We calculated the minimum direct gaps of 9 crystals of space group R-3m with HSE06@PBE, using GPAW, and collected the results in the table. The crystal structures were relaxed beforehand with another method, PBEsol. Mean atomic masses were taken from the formulas, not from the calculations.

| crystal | mean atomic mass (u) | minimum direct gap (eV) |
|---|---|---|
| Ba2NCl | 81.03 | 1.957 |
| Hf3Sn3N8 | 71.69 | 1.329 |
| GaIn3Cd2O8 | 54.79 | 2.511 |
| LiLuO2 | 53.48 | 4.942 |
| K4CdP2 | 47.25 | 1.624 |
| LiYS2 | 39.99 | 4.020 |
| MgGeO2 | 32.23 | 2.541 |
| HfSi5N8 | 30.78 | 3.266 |
| K2CaC2O6 | 21.66 | 6.501 |

Among these crystals, Hf3Sn3N8 has the smallest minimum direct gap (1.329 eV) and K2CaC2O6 the largest (6.501 eV). Compare the mean atomic mass and minimum direct gap columns: a higher mean atomic mass tends to go with a smaller minimum direct gap. One pair that goes against it is LiLuO2 (mean atomic mass 53.48 u, minimum direct gap 4.942 eV) and MgGeO2 (mean atomic mass 32.23 u, minimum direct gap 2.541 eV). LiLuO2 has the higher mean atomic mass, yet its minimum direct gap is larger. The 4 crystals that contain oxygen have a mean minimum direct gap of 4.124 eV, the others one of 2.439 eV.